The following table presents calculated values of the electron affinity and minimum direct gap for 12 films that contain oxygen. The calculations were performed in GPAW with PBEsol+D3. The calculations were performed on crystal structures that had first been relaxed with PBE.

| crystal | crystal structure | film | electron affinity (eV) | minimum direct gap (eV) |
|---|---|---|---|---|
| SiO2(110) | C222_1 | 13.2 Å | 4.53 | 1.6 |
| InCuO2(11-20) | R-3m | 10.1 Å | 4.50 | 0.2 |
| LiO(11-20) | P6_3/mmc | 7.9 Å | 2.69 | 1.8 |
| ZnSnO3(001) | C2/m | 18.0 Å | 6.48 | 1.2 |
| LiBO2(110) | I-42d | 8.9 Å | 0.56 | 6.1 |
| Al2O3(0001) | R-3c | 4.4 Å | 2.20 | 3.4 |
| SnSiO4(010) | Cmmm | 9.8 Å | 5.84 | 1.3 |
| GeSnO4(110) | I4_1md | 9.4 Å | 6.52 | 1.5 |
| GeO2(001) | Pa-3 | 4.8 Å | 6.39 | 1.2 |
| Li2O(110) | antifluorite | 13.1 Å | 1.39 | 3.5 |
| SiGeO4(001) | P2_1/c | 9.4 Å | 4.50 | 2.5 |
| LiAlO2(001) | P4_12_12 | 7.9 Å | 2.58 | 3.7 |

The electron affinity ranges from 0.56 eV for LiBO2(110) to 6.52 eV for GeSnO4(110). As a general tendency, rather than a rule, the crystals with a larger minimum direct gap are those with a smaller electron affinity. The tendency does not hold for GeSnO4(110) and InCuO2(11-20). The minimum direct gap is 1.5 eV for GeSnO4(110) and 0.2 eV for InCuO2(11-20), but the electron affinity of GeSnO4(110), 6.52 eV, is larger than the 4.50 eV of InCuO2(11-20). The 4 crystals that contain lithium have a mean electron affinity of 1.80 eV, against 5.12 eV for the remaining crystals.